Band gap and formation energy for a set of crystals of 5 elements

For 10 crystals of 5 elements, the table gives the band gap and formation energy as calculated with PBE in the unnamed plane-wave code. Unlike the other columns, the mean atomic mass is fixed by the chemical formula. PBE tends to give band gaps below the measured ones.

```
crystal        structure  band gap (eV)  formation energy (eV/atom)  mean atomic mass (u)
In4CoNi5AgPd        Pmm2           0.00                      0.0292                  85.5
Y2Sc2AlIn3N8          P2           1.10                     -0.8084                  47.0
NaLaZrTiO6          P2/m           2.01                     -3.0589                  39.7
InTl3CdAs4Se         R3m           0.00                     -0.0827                 121.9
YScTaNbO8             P2           3.72                     -3.1528                  44.6
Ba4ZrHfNb2O12     P4/mmm           0.00                     -3.0544                  59.8
Sr2MgNb2PbO9       P-3m1           2.93                     -2.6369                  49.1
MnCo2Ni2Pt2Ru     P4/mmm           0.00                     -0.0285                  97.7
Zn3CdHgPbSe6          Cm           1.03                     -0.5192                  99.2
AlGaIn3As3N2          Cm           0.00                     -0.1403                  69.4
```

Compare NaLaZrTiO6 and Ba4ZrHfNb2O12: formation energy -3.0589 eV/atom and -3.0544 eV/atom, band gap 2.01 eV and 0.00 eV. The first pair is close, the second is not. Crystals with a higher formation energy mostly have a smaller band gap. Zn3CdHgPbSe6 and Ba4ZrHfNb2O12 run against this tendency. Zn3CdHgPbSe6 has the higher formation energy, -0.5192 eV/atom against -3.0544 eV/atom, but its band gap, 1.03 eV, is larger than the 0.00 eV of Ba4ZrHfNb2O12. For the 4 crystals that contain oxygen, the band gap averages 2.17 eV, compared with 0.36 eV for all others.